## Calculated minimum direct gap, surface energy and mean nearest-neighbour distance of films with (11-20) faces

For each of 16 films with (11-20) faces, the table shows the minimum direct gap, surface energy and mean nearest-neighbour distance. These are calculated values (LDA, Quantum ESPRESSO).

| crystal | crystal structure | film | minimum direct gap (eV) | surface energy (J/m²) | mean nearest-neighbour distance (Å) |
|---|---|---|---|---|---|
| ZnHgTeSe(11-20) | R3m | 4.2 Å | 1.719 | 0.2 | 2.47 |
| Cd2TeSe(11-20) | P3m1 | 4.4 Å | 2.102 | 0.3 | 2.58 |
| InBP2(11-20) | R3m | 7.2 Å | 0.698 | 0.3 | 2.07 |
| AlInSbAs(11-20) | P3m1 | 4.3 Å | 1.527 | 0.5 | 2.50 |
| RbLaF4(11-20) | R-3m | 6.2 Å | 5.722 | 0.5 | 2.35 |
| Sr2CaF6(11-20) | P-3m1 | 3.9 Å | 6.018 | 0.6 | 2.26 |
| NaYF4(11-20) | R-3m | 7.7 Å | 6.125 | 0.7 | 2.16 |
| LiZnSb(11-20) | P6_3mc | 4.3 Å | 0.938 | 0.7 | 2.58 |
| GaAl3As4(11-20) | R3m | 4.0 Å | 1.921 | 0.7 | 2.38 |
| Al3In2As3P2(11-20) | R3m | 8.1 Å | 1.421 | 0.8 | 2.42 |
| AlB3As2P2(11-20) | R3m | 3.4 Å | 1.472 | 1.0 | 1.94 |
| NaNbO3(11-20) | R3c | 10.8 Å | 2.628 | 1.2 | 1.95 |
| LiNbO3(11-20) | R3c | 5.1 Å | 3.558 | 1.2 | 1.85 |
| KScO2(11-20) | R-3m | 4.8 Å | 2.305 | 1.5 | 2.17 |
| ScAlN2(11-20) | R3m | 8.1 Å | 1.947 | 1.7 | 1.90 |
| ScGaN2(11-20) | R-3m | 6.2 Å | 1.090 | 2.3 | 1.97 |

Crystals with a larger mean nearest-neighbour distance tend to have a lower surface energy. The tendency does not hold for Al3In2As3P2(11-20) and InBP2(11-20). With 2.42 Å, Al3In2As3P2(11-20) has a larger mean nearest-neighbour distance than InBP2(11-20) (2.07 Å), while its surface energy, 0.8 J/m², is higher than that of InBP2(11-20) (0.3 J/m²). Likewise, LiZnSb(11-20) has a larger mean nearest-neighbour distance than RbLaF4(11-20), at 2.58 Å against 2.35 Å, and still a higher surface energy, at 0.7 J/m² against 0.5 J/m².